Listed here are the maximum shift of a host atom and defect formation energy of 6 molybdenum vacancies in crystals that contain boron, as obtained from PET-OMat-S calculations run in UPET.

| crystal | crystal structure | defect | max. shift of a host atom (Å) | defect formation energy (eV) |
|---|---|---|---|---|
| AlMoB | Cmcm | Mo vacancy, cell of 29 atoms | 0.17 | 2.5 |
| TiCrMo2B4 | Amm2 | Mo vacancy, cell of 23 atoms | 0.06 | 3.4 |
| Mo3B2 | P4/mbm | Mo vacancy (6-fold site), cell of 29 atoms | 0.07 | 2.1 |
| W3MoB8 | P3m1 | Mo vacancy, cell of 47 atoms | 0.08 | 2.8 |
| MoB4 | Immm | Mo vacancy, cell of 39 atoms | 0.09 | 3.3 |
| MoB2 | P6_3/mmc | Mo vacancy, cell of 47 atoms | 0.08 | 1.9 |

For this set of crystals, the defect formation energy and the maximum shift of a host atom appear to vary independently of each other. Defect energies are given for neutral defects, where atoms are taken from or given to the pure elements.